The table lists the band gap and mean nearest-neighbour distance of 12 films that contain selenium, calculated with PBEsol in GPAW 26.7.0.

```
crystal           crystal structure    film  band gap (eV)  mean nearest-neighbour distance (Å)
Cd3Te2Se(100)                 I-4m2   6.7 Å            1.3                                 2.68
ScBSe3(100)                   I-4m2   7.2 Å            0.0                                 2.20
Pt3Se4S2(010)                  C2/m   5.6 Å            0.0                                 2.41
Ge2SnSe2S(11-20)               P3m1   7.9 Å            0.8                                 2.54
MnZnSe2(10-10)                P-3m1   6.5 Å            0.0                                 2.60
GeSnTeSe(010)                    Cm   4.2 Å            0.6                                 2.69
TaNbSe8(100)                   P422  17.6 Å            0.0                                 2.57
RbBSe3(010)                  P2_1/c  12.3 Å            1.7                                 2.32
Zn2SeS(010)                      Cm   9.7 Å            2.2                                 2.32
TeSe(110)                    P4/mmm  14.3 Å            0.0                                 2.82
MgZnSe2(110)                  I-42d   6.2 Å            2.3                                 2.42
ZnHg2Te2Se(100)                Imm2   8.8 Å            0.7                                 2.61
```

Here band gap and mean nearest-neighbour distance vary without a clear connection.